## Calculated maximum gap near the Fermi level and outward shift of the neighbours for point defects in crystals that contain scandium

The maximum gap near the Fermi level and outward shift of the neighbours of 9 point defects in crystals that contain scandium, calculated at the PBE level with the unnamed plane-wave code, are listed in the table.

| crystal | crystal structure | defect | max. gap near the Fermi level (eV) | mean outward shift of neighbours (Å) |
|---|---|---|---|---|
| ScAlN2 | Pmn2_1 | Sc-on-Al antisite, cell of 32 atoms | 2.54 | 0.14 |
| Sc7InN8 | C2/m | Sc vacancy (site 4 of 4), cell of 31 atoms | 0.88 | 0.14 |
| Sc2ZnGeO6 | R3 | Sc vacancy (site 2 of 2), cell of 39 atoms | 2.54 | 0.13 |
| YSc2Al2InN6 | P1 | In-on-Sc antisite (site 1 of 2), cell of 36 atoms | 2.35 | 0.07 |
| YSc2InN4 | R3m | N vacancy (next to 3 Sc and 3 Y), cell of 31 atoms | 0.46 | 0.07 |
| YSc4InN6 | C2 | In-on-Sc antisite (site 1 of 4), cell of 36 atoms | 0.99 | 0.06 |
| Sc2O3 | C2/m | O vacancy (site 4 of 5), cell of 29 atoms | 2.24 | 0.05 |
| Sc4AlInN6 | C2/m | In-on-Sc antisite (site 1 of 2), cell of 24 atoms | 1.29 | 0.05 |
| ScAl3O6 | R3 | O vacancy (site 2 of 2), cell of 39 atoms | 2.53 | −0.04 |

No clear relation between outward shift of the neighbours and maximum gap near the Fermi level is apparent in this set.